For 10 copper interstitials, the maximum atomic spin moment and maximum gap near the Fermi level were calculated with PBEsol in GPAW. The results are listed in the table below.

| crystal | crystal structure | defect | max. spin moment of an atom (μB) | max. gap near the Fermi level (eV) |
|---|---|---|---|---|
| KCuO | I4/mmm | Cu interstitial, cell of 37 atoms | 0.131 | 0.54 |
| LiCl | R-3m | Cu interstitial, +1% biaxial strain in the (111) plane, cell of 33 atoms | 0.180 | 2.92 |
| CaBr2 | P4_2/mnm | Cu interstitial, cell of 25 atoms | 0.183 | 1.61 |
| AlH6ClO4 | C2/c | Cu interstitial, cell of 49 atoms | 0.196 | 1.25 |
| SiO2 | C222_1 | Cu interstitial, cell of 37 atoms | 0.233 | 1.56 |
| CaF2 | fluorite | Cu interstitial, cell of 25 atoms | 0.277 | 1.77 |
| Zr2HfTiO8 | I-4 | Cu interstitial, cell of 25 atoms | 0.367 | 2.19 |
| CsHF2 | I4/mcm | Cu interstitial, cell of 33 atoms | 0.509 | 2.30 |
| K2NiO2 | I4/mmm | Cu interstitial, −1% biaxial strain in the (001) plane, cell of 26 atoms | 1.253 | 0.30 |
| Na2MnCl4 | Pbam | Cu interstitial, cell of 29 atoms | 4.205 | 1.46 |

Sorted by maximum atomic spin moment, the crystals show no systematic order in maximum gap near the Fermi level. The 5 crystals that contain oxygen have a mean maximum gap near the Fermi level of 1.17 eV. For the others the mean is 2.01 eV. The maximum gap near the Fermi level ranges from 0.30 eV for the Cu interstitial in K2NiO2 to 2.92 eV for the Cu interstitial in LiCl.